## Calculated net spin moment per atom, band gap, electron affinity and mean nearest-neighbour distance for films with (001) faces that contain oxygen

Here I have collected net spin moment per atom, band gap, electron affinity and mean nearest-neighbour distance for 9 films with (001) faces that contain oxygen. All values were calculated with PBEsol, using the unnamed plane-wave code.

```
crystal           crystal structure                    film  net moment per atom (μB)  band gap (eV)  electron affinity (eV)  mean nearest-neighbour distance (Å)
NbNiO4(001)                    P2/c                   7.5 Å                      0.17          0.349                    6.63                                1.850
Zn2CuAs2O8(001)                 P-1                  18.8 Å                      0.08          0.659                    6.43                                1.754
Ba2CuP2S2O6(001)                  –  13 Å, S at the surface                      0.08          0.181                    6.25                                1.821
NiWO4(001)                     P2/c                   9.8 Å                      0.33          0.355                    5.93                                1.847
GdGaO3(001)                    C2/m                  11.6 Å                      1.40          1.739                    4.78                                1.942
HfVO4(001)                   P2_1/c                   5.1 Å                      0.17          0.318                    4.20                                1.820
GdNbO4(001)                  I4_1/a                  11.0 Å                      1.17          3.045                    4.09                                1.935
SrCoGe2O6(001)                 C2/c                   7.9 Å                      0.30          0.371                    4.03                                1.836
GdScO3(001)                    Pnma                   5.4 Å                      1.40          2.831                    2.91                                2.061
```

The band gap is largest for GdNbO4(001), with 3.045 eV, and smallest for Ba2CuP2S2O6(001), with 0.181 eV. Crystals with a larger net spin moment per atom tend to have a larger band gap as well, though not in every case. Compare NbNiO4(001) and Zn2CuAs2O8(001): net spin moment per atom 0.17 μB and 0.08 μB, band gap 0.349 eV and 0.659 eV. Here the crystal with the larger net spin moment per atom has the smaller band gap, against the trend. Averaged over the 3 crystals that contain gadolinium, the band gap is 2.538 eV. For the rest it is 0.372 eV.